Films with (010) faces compared by ionisation energy and band gap

The table lists ionisation energy and band gap for 7 films with (010) faces, all computed with PBE0@PBE in GPAW. Relaxation was done separately, with PBEsol.

```
crystal       crystal structure    film  ionisation energy (eV)  band gap (eV)
MgZnO2(010)                  Cm   6.5 Å                     7.6           4.64
OsSbSe(010)              P2_1/c  12.6 Å                     5.3           0.97
MgSiN2(010)              Pna2_1  12.9 Å                     6.8           5.03
BaCl2(010)                 Pnma   9.3 Å                     8.1           7.06
MgZn3O4(010)                 Cm   6.5 Å                     7.8           4.33
ZrHfO4(010)              P2_1/m   3.6 Å                     7.6           6.18
LiAsSe2(010)                 Cc   8.1 Å                     6.0           1.97
```

At 8.1 eV, the ionisation energy of BaCl2(010) is the highest here. The ionisation energy of OsSbSe(010), 5.3 eV, is the lowest. Crystals with a higher ionisation energy mostly have a larger band gap too. One exception is MgZn3O4(010). Its ionisation energy is higher than that of MgSiN2(010) (7.8 eV vs 6.8 eV), but its band gap is smaller (4.33 eV vs 5.03 eV). Split the table: the 3 crystals that contain oxygen average 7.7 eV in ionisation energy, the others 6.5 eV.